### Crystals of space group I4/mmm, calculated densities of states near the Fermi level

The table lists densities of states near the Fermi level for 10 crystals of space group I4/mmm, calculated with WC in FLEUR. Structures had been relaxed with PBEsol before these calculations. The mean atomic mass follows directly from the composition and was not calculated.

```
crystal  DOS within 0.2 eV of the Fermi level (states/eV per atom)  mean atomic mass (u)
AgAuSn                                                         0.3                   141
Pt2Si                                                          0.2                   139
Bi2TeO2                                                        0.0                   116
NiRu2                                                          1.2                    87
TiTa2C3                                                        0.3                    74
TiGe2                                                          0.6                    64
Al4Pt                                                          0.4                    61
SrFe2P2                                                        0.5                    52
TaV4C5                                                         0.5                    44
Li2PdH2                                                        0.1                    24
```

The highest density of states near the Fermi level belongs to NiRu2 (1.2 states/eV per atom), the lowest to Bi2TeO2 (0.0 states/eV per atom). The density of states near the Fermi level does not follow the mean atomic mass in any clear way here.